### Calculated band gaps of crystals that contain magnesium

With HSEsol in VASP 6.6.1, the band gaps were calculated for 16 crystals that contain magnesium. The table collects the results. Before these calculations, the crystal structures had been relaxed with r2SCAN. Of the listed quantities, only the mean atomic mass is not a calculated result, since the formula fixes it.

```
crystal        structure  band gap (eV)  mean atomic mass (u)
Mg2ZnGe3S6          P2/m           0.00                  43.7
Mg4WSiO8            P3m1           0.00                  31.2
MgCd5As4           P-42m           0.00                  88.6
Mg2Si       antifluorite           0.51                  25.6
MgV2O6             Fm-3m           0.85                  24.7
MgTe           rock salt           1.07                  76.0
Mg2ZnCd3S6          P2/m           1.12                  53.6
Mg3Te2Se            C2/m           1.15                  67.8
Mg3ZnTeSe3          Imma           1.25                  62.9
MgCd2Te3          Cmc2_1           1.92                 105.3
Mg2VInO6              Cc           3.54                  31.0
Mg3Ti2O7          Cmc2_1           4.42                  23.4
MgZn3Cl8              P1           5.73                  42.0
Mg2HfGeO6             R3           6.11                  39.6
Mg3Hf2O7          Cmc2_1           6.14                  45.2
MgCl2             Pna2_1           6.54                  31.7
```

A close match in mean atomic mass does not mean a close match in band gap. Mg4WSiO8 has 31.2 u and MgCl2 31.7 u, yet the band gap is 0.00 eV for the one and 6.54 eV for the other. Sorting the entries by mean atomic mass does not put them in any recognisable order of band gap.